The table holds calculated formation energy, net spin moment per atom and band gap on the k-point mesh. It covers 16 crystals that contain fluorine. The method is PBE+U, and the program is VASP. A gap below 0.1 eV counts as zero. Unlike the other columns, the mean atomic mass needs no calculation. It is fixed by the formula.

```
crystal               formation energy (eV/atom)  net moment per atom (μB)  mean atomic mass (u)  gap on the k-point mesh (eV)
Ba2Sr2Ni3F14 (P-62m)                       -3.40                      0.10                  42.5                           5.1
NaCrTl2F6 (Fm-3m)                          -2.71                      0.30                  59.8                           3.6
NaCoF3 (Pnma)                              -2.63                      0.00                  27.8                           3.4
V2PbF8 (I4/mmm)                            -2.95                      0.36                  41.9                           2.8
Co5B3O9F (Cm)                              -2.01                      0.17                  27.2                           2.7
KMnBeF6 (P2_1/m)                           -3.10                      0.00                  24.1                           2.6
Co2OF2 (I4/mmm)                            -1.83                      0.00                  34.4                           2.5
CrAgF4 (P2/c)                              -2.43                      0.50                  39.3                           2.1
Cr4Cd3O6F6 (I-43m)                         -1.94                      0.63                  39.7                           2.1
KCdCoF6 (Imma)                             -2.52                      0.00                  36.0                           2.0
CsZn3FeF9 (P-6c2)                          -2.64                      0.29                  39.7                           1.9
TiV2Ag6F18 (P1)                            -2.41                      0.07                  42.2                           1.4
TlNiOF3 (P2_1)                             -1.81                      0.00                  56.0                           0.4
Li2FeCuF7 (Imma)                           -2.55                      0.36                  24.2                           0.0
RbVAgF6 (Imma)                             -2.69                      0.11                  39.8                           0.0
Li4FeCu3F12 (P-1)                          -2.48                      0.35                  25.1                           0.0
```

The net spin moment per atom does not follow the band gap on the k-point mesh in any clear way here. The 3 crystals that contain chromium have a mean net spin moment per atom of 0.48 μB. The others have a mean of 0.14 μB.